Data on change in volume per atom, distance to the site's neighbours and density of states near the Fermi level for point defects in crystals that contain hafnium

Covered here: 8 point defects in crystals that contain hafnium, each with its change in volume per atom, distance to the site's neighbours and density of states near the Fermi level as calculated by r2SCAN+rVV10 in the unnamed plane-wave code.

\begin{tabular}{lrrrrr}
\hline
crystal & crystal structure & defect & change in volume (\%) & mean distance to neighbours (Å) & DOS within 0.4 eV of the Fermi level (states/eV per atom) \\
\hline
Y4HfN5 & I4/m & B-doped, cell of 30 atoms & 2.044 & 2.42 & 0.112 \\
Zr2Hf2TiN5 & R3m & Pb-doped, cell of 40 atoms & 2.437 & 2.43 & 0.305 \\
HfNbS4 & P-3m1 & Ta-doped, cell of 24 atoms & -0.024 & 2.48 & 0.332 \\
Hf3WSe8 & Pmm2 & P-doped, cell of 24 atoms & -1.534 & 2.52 & 0.363 \\
HfTi7N4 & Amm2 & S-doped, cell of 24 atoms & 4.225 & 2.27 & 0.472 \\
Hf2Ti5NbSi8 & Pmm2 & Na-doped, cell of 32 atoms & 0.567 & 2.95 & 0.526 \\
Hf3Te2 & I4/mmm & 16.7\% Ti & -1.944 & 3.05 & 0.576 \\
Hf3Co2Si3 & Cmcm & 16.7\% Ti & -1.496 & 2.99 & 0.684 \\
\hline
\end{tabular}

Values of distance to the site's neighbours range from 2.27 Å for S-doped HfTi7N4 up to 3.05 Å for Hf3Te2 with 16.7% Ti. Crystals with a larger distance to the site's neighbours mostly have a smaller change in volume per atom, though there are exceptions. Pb-doped Zr2Hf2TiN5 and B-doped Y4HfN5 run against this tendency: Pb-doped Zr2Hf2TiN5 has the larger distance to the site's neighbours of the two (2.43 Å against 2.42 Å), yet its change in volume per atom is larger (2.437 % against 2.044 %). Of the entries, 3 contain nitrogen. Their mean distance to the site's neighbours is 2.37 Å, against 2.80 Å for the remainder.